## The defect formation energy and gap between filled and empty levels of point defects in crystals that contain germanium

Calculations with r2SCAN in GPAW yield the defect formation energy and gap between filled and empty levels of the 17 point defects in crystals that contain germanium in the table.

```
crystal,crystal structure,defect,defect formation energy (eV),gap between filled and empty levels (eV)
Si3GeO8,Cmmm,"Si vacancy (site 2 of 2), cell of 23 atoms",14.91,0.000
GeO2,P4_12_12,"Ge vacancy, cell of 23 atoms",11.83,1.688
GeSnO4,Pnc2,"Ge vacancy, cell of 23 atoms",11.77,0.675
Zn4Si3GeN8,P1,"Si vacancy (site 2 of 3), cell of 31 atoms",10.78,0.586
Mg2SiGeO6,Cm,"Mg vacancy (6-fold site), cell of 29 atoms",5.75,1.188
Si15Ge,Amm2,"Si vacancy (site 6 of 8), cell of 31 atoms",3.76,0.000
Si11Ge3,Cm,"Si vacancy (site 9 of 11), cell of 55 atoms",3.65,0.000
Si4Ge,Imma,"Si vacancy (site 2 of 4), cell of 29 atoms",3.54,0.000
Ru4SiGe3,R3,"Ru-on-Si antisite, cell of 32 atoms",2.80,0.000
Ge7Sn,P3m1,"Ge vacancy (site 4 of 7), cell of 31 atoms",2.51,0.000
Cd2SiGeAs4,I-4,"As-on-Cd antisite (site 1 of 2), cell of 32 atoms",2.22,0.000
Si2Ge,Imm2,"H interstitial, cell of 31 atoms",1.73,0.000
TiHg4GeSe8,C2,"Hg vacancy (site 2 of 3), cell of 27 atoms",1.69,0.961
Si5Ge7Sn2,Imm2,"H interstitial, cell of 29 atoms",1.47,0.000
CdCu2GeSe4,I-42m,"Cu-on-Ge antisite, cell of 32 atoms",1.04,0.000
Si5Ge3,Cmm2,"Si-on-Ge antisite (next to 1 Ge and 3 Si), cell of 32 atoms",-0.05,0.640
Ge4Se7S,C2,"S-on-Se antisite (site 3 of 4), cell of 36 atoms",-0.14,2.106
```

- At the extremes of defect formation energy stand the Si vacancy in Si3GeO8 with 14.91 eV and the S-on-Se antisite in Ge4Se7S with -0.14 eV.
- No clear relation between gap between filled and empty levels and defect formation energy emerges from the table.
- For the 4 crystals that contain oxygen, the defect formation energy averages 11.06 eV. The remaining crystals average 2.69 eV.

The defects carry no charge, and their energies assume exchange of atoms with the pure elements.